Calculated ionisation energy, surface energy and band gap of films that contain silicon

Listed here are 9 films that contain silicon together with their ionisation energy, surface energy and band gap, each obtained from a PBEsol calculation in VASP 6.6.1.

| crystal | crystal structure | film | ionisation energy (eV) | surface energy (J/m²) | band gap (eV) |
|---|---|---|---|---|---|
| Cu2SiSeS2(010) | Imm2 | 11.0 Å | 4.570 | 0.37 | 0.400 |
| Si3GeSnC3(11-20) | R3m | 6.7 Å | 4.604 | 1.17 | 0.252 |
| SiC(010) | Cm | 5.9 Å | 4.871 | 1.00 | 0.233 |
| Si2GeC(100) | Pmn2_1 | 10.2 Å | 4.910 | 1.08 | 0.279 |
| SiGeP2(010) | Cm | 3.5 Å | 5.046 | 0.66 | 0.530 |
| Sc2TiSiO7(010) | Cm | 4.3 Å | 5.343 | 1.41 | 3.225 |
| Cu2SiS3(110) | Cmc2_1 | 5.4 Å | 5.375 | 0.40 | 0.741 |
| CaLi2SiO4(100) | I-42m | 5.0 Å | 6.629 | 1.00 | 3.561 |
| SiO2(010) | Cc | 4.4 Å | 8.306 | 0.57 | 5.436 |

Crystals with a higher ionisation energy mostly also have a larger band gap. Not every pair follows the pattern. For SiC(010) and Cu2SiSeS2(010), the ionisation energies are 4.871 eV and 4.570 eV, so SiC(010) has the higher ionisation energy, yet the band gaps are 0.233 eV and 0.400 eV, and the band gap of SiC(010) is the smaller one. Among these crystals, SiO2(010) has the highest ionisation energy, at 8.306 eV, and Cu2SiSeS2(010) the lowest, at 4.570 eV. For the 3 crystals in the table that contain oxygen, the mean ionisation energy comes to 6.759 eV. The remaining crystals have a mean of 4.896 eV. Although their ionisation energies are close (5.343 eV for Sc2TiSiO7(010), 5.375 eV for Cu2SiS3(110)), the band gaps of Sc2TiSiO7(010) and Cu2SiS3(110) differ clearly: 3.225 eV against 0.741 eV.